### Calculated maximum shift of a host atom and defect formation energy for point defects in crystals that contain bismuth

This entry collects maximum shift of a host atom and defect formation energy of 20 point defects in crystals that contain bismuth. We calculated everything with SevenNet-0+D3(BJ), using SevenNet 0.13.0.

```json
[
  {"crystal": "NaBiS2", "crystal structure": "R-3m", "defect": "Na vacancy, cell of 27 atoms", "max. shift of a host atom (Å)": 0.05, "defect formation energy (eV)": 2.60},
  {"crystal": "Bi2SbTe3", "crystal structure": "P3m1", "defect": "Sb-on-Bi antisite (site 2 of 4), cell of 36 atoms", "max. shift of a host atom (Å)": 0.06, "defect formation energy (eV)": 0.24},
  {"crystal": "BiSb3Te5Se", "crystal structure": "R3m", "defect": "Bi-on-Sb antisite (site 3 of 3), cell of 30 atoms", "max. shift of a host atom (Å)": 0.06, "defect formation energy (eV)": -0.30},
  {"crystal": "Bi4Sb2Te5Se", "crystal structure": "P3m1", "defect": "Sb-on-Bi antisite (site 3 of 4), cell of 36 atoms", "max. shift of a host atom (Å)": 0.06, "defect formation energy (eV)": 0.28},
  {"crystal": "BiSbTe2Se", "crystal structure": "R3m", "defect": "Sb-on-Se antisite (6-fold site), cell of 30 atoms", "max. shift of a host atom (Å)": 0.07, "defect formation energy (eV)": 0.86},
  {"crystal": "BiSb3Te4Se2", "crystal structure": "R3m", "defect": "Bi-on-Se antisite (6-fold site), cell of 30 atoms", "max. shift of a host atom (Å)": 0.10, "defect formation energy (eV)": 0.94},
  {"crystal": "BiSe", "crystal structure": "P-3m1", "defect": "Bi-on-Se antisite (site 3 of 3), cell of 36 atoms", "max. shift of a host atom (Å)": 0.12, "defect formation energy (eV)": 0.38},
  {"crystal": "BiSbSe3", "crystal structure": "R3m", "defect": "Sb vacancy, cell of 34 atoms", "max. shift of a host atom (Å)": 0.12, "defect formation energy (eV)": 1.28},
  {"crystal": "Bi3SbTe6", "crystal structure": "R3m", "defect": "Te vacancy (site 2 of 6), cell of 29 atoms", "max. shift of a host atom (Å)": 0.14, "defect formation energy (eV)": 1.30},
  {"crystal": "Bi2Te3", "crystal structure": "R-3m", "defect": "Bi vacancy, cell of 34 atoms", "max. shift of a host atom (Å)": 0.15, "defect formation energy (eV)": 0.77},
  {"crystal": "Bi2SO2", "crystal structure": "I4/mmm", "defect": "O vacancy, cell of 24 atoms", "max. shift of a host atom (Å)": 0.16, "defect formation energy (eV)": 3.33},
  {"crystal": "BiSbTe3", "crystal structure": "–", "defect": "Te vacancy (next to 1 Bi and 2 Sb), sheet, cell of 19 atoms", "max. shift of a host atom (Å)": 0.20, "defect formation energy (eV)": 0.98},
  {"crystal": "AlBiO3", "crystal structure": "R3c", "defect": "Bi vacancy, cell of 39 atoms", "max. shift of a host atom (Å)": 0.23, "defect formation energy (eV)": 5.45},
  {"crystal": "Bi2Sb2Se3S3", "crystal structure": "R3m", "defect": "Se vacancy (site 2 of 3), cell of 29 atoms", "max. shift of a host atom (Å)": 0.24, "defect formation energy (eV)": 1.34},
  {"crystal": "Bi3SbTe5S", "crystal structure": "Cm", "defect": "Bi vacancy (site 3 of 3), cell of 29 atoms", "max. shift of a host atom (Å)": 0.26, "defect formation energy (eV)": 1.33},
  {"crystal": "BiSbS3", "crystal structure": "Cm", "defect": "S vacancy (next to 2 Sb), cell of 29 atoms", "max. shift of a host atom (Å)": 0.37, "defect formation energy (eV)": 0.77},
  {"crystal": "Li3Bi", "crystal structure": "P6_3/mmc", "defect": "Li vacancy (11-fold site), cell of 23 atoms", "max. shift of a host atom (Å)": 0.45, "defect formation energy (eV)": 1.07},
  {"crystal": "Bi4Te3S3", "crystal structure": "P2/m", "defect": "Bi interstitial, cell of 31 atoms", "max. shift of a host atom (Å)": 0.51, "defect formation energy (eV)": 0.19},
  {"crystal": "Bi3Te2S", "crystal structure": "P-3m1", "defect": "S interstitial, cell of 37 atoms", "max. shift of a host atom (Å)": 0.81, "defect formation energy (eV)": 0.29},
  {"crystal": "LaGa2BiO6", "crystal structure": "R3", "defect": "Bi-on-Ga antisite (site 1 of 2), cell of 30 atoms", "max. shift of a host atom (Å)": 1.08, "defect formation energy (eV)": 3.39}
]
```

Sorting by maximum shift of a host atom leaves the defect formation energy column without any clear trend. If we group the 3 crystals that contain oxygen on their own, their defect formation energy averages 4.06 eV. The others average 0.84 eV. The defects are neutral, and their energies are for atoms exchanged with the pure elements.